**Computed formation energy and mean nearest-neighbour distance of selected crystals that contain platinum**

This table contains calculated values of formation energy and mean nearest-neighbour distance for 12 crystals that contain platinum. All calculations were done in UPET using PET-MAD-S 1.6.

| crystal | formation energy (eV/atom) | mean nearest-neighbour distance (Å) |
|---|---|---|
| CaPt (P2_13) | −0.750 | 2.933 |
| Ag3Pt (Cu3Au type) | −0.016 | 2.869 |
| InPt6Sb (P4/mmm) | −0.330 | 2.851 |
| Pt5SnPb (P4/mmm) | −0.221 | 2.814 |
| PtRhW6 (P4/mmm) | 0.088 | 2.787 |
| AgPtW3Mo3 (Pmmm) | 0.324 | 2.785 |
| PtGe4Te3Se2 (Cm) | −0.091 | 2.704 |
| AlPt (CsCl type) | −0.987 | 2.662 |
| Hf4PdPt3Ge4 (P-43m) | −0.971 | 2.642 |
| Al2PtIr (P-3m1) | −1.001 | 2.596 |
| PtIrMo6 (P-4m2) | −0.095 | 2.550 |
| Rb2PtC2 (P-3m1) | −0.191 | 2.154 |

A clear trend of the mean nearest-neighbour distance with the formation energy is not found for these crystals. The mean nearest-neighbour distance ranges from 2.154 Å for Rb2PtC2 to 2.933 Å for CaPt.